### Crystals that contain niobium and their calculated density and minimum direct gap

The table below lists the density and minimum direct gap of 19 crystals that contain niobium, calculated with LDA in VASP. Whereas the other quantities were calculated, the mean atomic mass is fixed by the chemical formula.

```
crystal,structure,density (g/cm³),minimum direct gap (eV),mean atomic mass (u)
TaNbAl2O8,I-4m2,6.07,3.50,37.98
La2YNbO7,Ama2,6.33,3.07,51.97
NaNbO3,R3m,4.39,3.03,32.78
La3NbO7,Cmcm,6.58,2.99,56.51
KLiTaNbO6,R3,5.82,2.77,41.59
LuHf2NbO8,Cmm2,8.52,2.74,62.74
KLiNb2O6,R3,4.48,2.68,32.78
TaNbIn2O8,I-4m2,7.31,2.67,52.62
TaNbO5,Pmn2_1,6.18,2.57,50.55
KCaHfNbO6,F-43m,5.82,2.45,44.66
BaNaZrNbO6,F-43m,5.51,2.32,44.04
KSrZrNbO6,F-43m,5.09,2.26,40.68
NaNbO3,Pnma,4.81,2.20,32.78
NaNbO3,P4/mbm,4.73,2.08,32.78
Na2TaNbO6,P4/mmm,5.73,2.02,41.58
NaNbO2,P6_3/mmc,5.75,1.80,36.97
Cs2TaNbO6,P4/mmm,7.82,1.30,63.57
NaNbSeS,P-6m2,5.19,0.92,56.73
TaNb5N6,Cm,9.61,0.66,60.79
```

A tendency can be observed for the mean atomic mass to be higher in crystals whose density is higher, though not without exceptions. Compared with NaNbSeS, TaNbAl2O8 has the higher density (6.07 g/cm³ against 5.19 g/cm³) and nevertheless the lower mean atomic mass (37.98 u against 56.73 u), contrary to the tendency. Since density is the mean atomic mass divided by the volume per atom, heavier atoms can be offset by a larger volume. This is the case for NaNbSeS, whose volume per atom of 18.1 Å³ exceeds the 10.4 Å³ of TaNbAl2O8, so that NaNbSeS is the less dense crystal.

With LDA, the volumes usually come out slightly too small, and the densities correspondingly slightly too high.